The table covers 9 crystals of two elements. Their density, mean nearest-neighbour distance and formation energy were obtained from calculations with PW91 in Quantum ESPRESSO. Unlike the other columns, the mean atomic mass does not come from the calculations but from the formula.

```
crystal             density (g/cm³)  mean nearest-neighbour distance (Å)  mean atomic mass (u)  formation energy (eV/atom)
SiC (NiAs type)               3.918                                2.041                    20                      0.5323
AlCu (NiAs type)              4.829                                2.481                    45                     −0.0671
WSi2 (I4/mmm)                 9.666                                2.614                    80                     −0.2883
Li3Ga2 (R-3m)                 3.470                                2.677                    32                     −0.3386
Nb3Bi (Pm-3n)                10.460                                2.764                   122                      0.0278
BaSi2 (P6/mmm)                4.199                                2.774                    64                     −0.3373
AuPd4 (R-3m)                 13.029                                2.790                   125                     −0.0081
GeTe (zinc blende)            4.330                                2.921                   100                      0.1570
LaSn3 (Cu3Au type)            7.390                                3.401                   124                     −0.5601
```

- In the table, SiC has the smallest mean nearest-neighbour distance, 2.041 Å, and LaSn3 the largest, 3.401 Å.
- Across the table, mean nearest-neighbour distance and mean atomic mass largely rise together.
- Li3Ga2 has a larger mean nearest-neighbour distance than AlCu, 2.677 Å against 2.481 Å, but a lower mean atomic mass, 32 u against 45 u. This runs against the trend.
- A similar mean nearest-neighbour distance does not imply a similar mean atomic mass: Nb3Bi has 2.764 Å and 122 u, BaSi2 has 2.774 Å and 64 u.